Calculated bulk modulus and volume per atom for crystals that contain strontium

The following table gives bulk modulus and volume per atom for 15 crystals that contain strontium, as calculated by MACE at the MACE-MPA-0 level. Unlike the other columns, mean atomic mass does not come from the calculations but from the formula.

<table>
<tr><th>crystal</th><th>structure</th><th>mean atomic mass (u)</th><th>bulk modulus (GPa)</th><th>volume per atom (Å³)</th></tr>
<tr><td>SrZnAl2As</td><td>P3m1</td><td>56.4</td><td>40</td><td>23.542</td></tr>
<tr><td>Sr2HfPbO6</td><td>P4/mmm</td><td>65.7</td><td>137</td><td>14.893</td></tr>
<tr><td>BaSr2O3</td><td>Cmcm</td><td>60.1</td><td>70</td><td>18.966</td></tr>
<tr><td>BaSrZr2O6</td><td>Fm-3m</td><td>50.3</td><td>153</td><td>15.103</td></tr>
<tr><td>SrCdSnH2</td><td>P3m1</td><td>64.2</td><td>42</td><td>19.116</td></tr>
<tr><td>SrCaO4</td><td>I422</td><td>31.9</td><td>94</td><td>13.089</td></tr>
<tr><td>BaSr2Nb3O9</td><td>P-3m1</td><td>49.0</td><td>165</td><td>13.811</td></tr>
<tr><td>SrEu3O4</td><td>Pm-3m</td><td>75.9</td><td>88</td><td>16.778</td></tr>
<tr><td>Sr4BiSb</td><td>Cmmm</td><td>113.5</td><td>27</td><td>38.645</td></tr>
<tr><td>Ba2Sr2Si5Sn3</td><td>Cm</td><td>78.9</td><td>45</td><td>28.218</td></tr>
<tr><td>BaSrRu2O6</td><td>P4/mmm</td><td>52.3</td><td>165</td><td>13.005</td></tr>
<tr><td>Sr2Hf2SiCl5</td><td>Immm</td><td>73.8</td><td>46</td><td>24.449</td></tr>
<tr><td>Sr3Ti2NbO9</td><td>P4/mmm</td><td>39.7</td><td>172</td><td>12.762</td></tr>
<tr><td>SrNbAl2O6</td><td>P-3m1</td><td>33.0</td><td>143</td><td>12.116</td></tr>
<tr><td>Sr2TiO4</td><td>I4/mmm</td><td>41.0</td><td>120</td><td>14.001</td></tr>
</table>

The data show a general tendency for volume per atom to fall as bulk modulus rises. BaSrZr2O6 and SrCaO4 do not follow this tendency. The bulk modulus of BaSrZr2O6 is higher (153 GPa vs. 94 GPa), yet its volume per atom is larger than that of SrCaO4 (15.103 Å³ vs. 13.089 Å³). For the 10 entries that contain oxygen, the mean bulk modulus is 131 GPa. It is 40 GPa for all other entries.